Below are calculated values of the Young's modulus, volume per atom, density and bulk modulus for 15 crystals that contain silver. The method throughout was PET-OMat-S, run in UPET.

```
crystal     structure  Young's modulus (GPa)  volume per atom (Å³)  density (g/cm³)  bulk modulus (GPa)
MgAg2SiTe4        I-4                   38.6                31.987              5.1                38.6
LiIn2AgS4         I-4                   45.0                24.274              4.0                42.8
Ca2Ga3Ag3          Pm                   54.3                21.543              5.9                50.4
LaNiAg          P-62m                   62.5                21.055              8.0                70.9
Cu3AgAs4S4         Pm                   61.1                20.706              4.9                61.5
Mn2NiAgSb2        R3m                   69.0                19.766              7.3                83.7
MgInAg2       Heusler                   43.9                19.241              7.7                69.3
TiTaAg2        P4/mmm                  113.4                17.395             10.6               125.1
AgAu3Pt            P1                   71.8                17.336             17.1               141.7
Al4AgAu2Pt       P2_1                   95.2                17.148              9.7               104.9
AgAu2Pd2Pt       Amm2                  113.2                16.574             15.2               151.3
Al3NiAg3           Cm                   80.3                15.513              7.1               100.8
Ni2Ag3           C2/m                   99.5                14.869              9.8               116.9
MnAlCdAgO4        I-4                   70.2                14.192              5.4               103.6
TaCo2Ag       Heusler                  150.1                13.735             12.3               194.2
```

On the whole, crystals with a higher bulk modulus also have a higher Young's modulus. The tendency is not without exceptions. MgInAg2 goes against this: its bulk modulus is higher than that of Ca2Ga3Ag3 (69.3 GPa against 50.4 GPa), yet its Young's modulus is lower (43.9 GPa against 54.3 GPa). Of the crystals listed, TaCo2Ag has the highest Young's modulus, at 150.1 GPa, whilst MgAg2SiTe4 has the lowest, at 38.6 GPa.